## A look at sheets that contain cobalt through their mean nearest-neighbour distance and maximum atomic spin moment

The table below lists the mean nearest-neighbour distance and maximum atomic spin moment of 11 sheets that contain cobalt, all calculated with PBEsol in GPAW.

```
crystal     mean nearest-neighbour distance (Å)  max. spin moment of an atom (μB)
CoO2                                      1.861                             0.763
CoBi2Te4                                  2.842                             0.768
Sr2CoI2O2                                 2.534                             2.010
CoBr2                                     2.533                             2.361
ZnCo3Br8                                  2.549                             2.375
TiCoBr2O2                                 2.130                             2.398
CrCoS2Cl2                                 2.273                             2.610
CoF2                                      2.042                             2.614
CrCoCl6                                   2.241                             2.627
Cr3CoS4Br4                                2.347                             2.652
VCr2CoCl12                                2.284                             2.689
```

The largest maximum atomic spin moment belongs to VCr2CoCl12 (2.689 μB), while CoO2 has the smallest (0.763 μB). In this table, the mean nearest-neighbour distance and the maximum atomic spin moment show no clear relation to each other.